The table lists the volume per atom, longitudinal speed of sound and maximum zone-centre phonon frequency without LO shift of 10 crystals of space group Cm, calculated with MACE-MPA-0 in MACE 0.3.16.

| crystal | volume per atom (Å³) | longitudinal speed of sound (km/s) | max. phonon at Γ, no LO shift (cm⁻¹) |
|---|---|---|---|
| ZnPb2Se2S | 29.06 | 1.8 | 244.47 |
| ZrSnPb2Se6 | 34.82 | 2.1 | 258.80 |
| Al2GaInSe6 | 26.57 | 2.9 | 385.98 |
| AlGa2InSe6 | 24.59 | 3.7 | 260.94 |
| GaIn5As5N | 25.99 | 4.0 | 447.92 |
| LaBi3O8 | 15.48 | 4.0 | 604.75 |
| Zr2V2SeS7 | 21.26 | 4.1 | 346.54 |
| Ta3VN5 | 10.92 | 5.7 | 609.76 |
| Al4As2PN | 18.81 | 6.3 | 567.03 |
| CrWP4 | 13.97 | 6.4 | 390.77 |

As a rule, where the volume per atom is larger, the longitudinal speed of sound is lower. Exceptions exist. For Zr2V2SeS7, the volume per atom is 21.26 Å³ and the longitudinal speed of sound 4.1 km/s, for LaBi3O8 they are 15.48 Å³ and 4.0 km/s, so the volume per atom of Zr2V2SeS7 is larger while its longitudinal speed of sound is higher.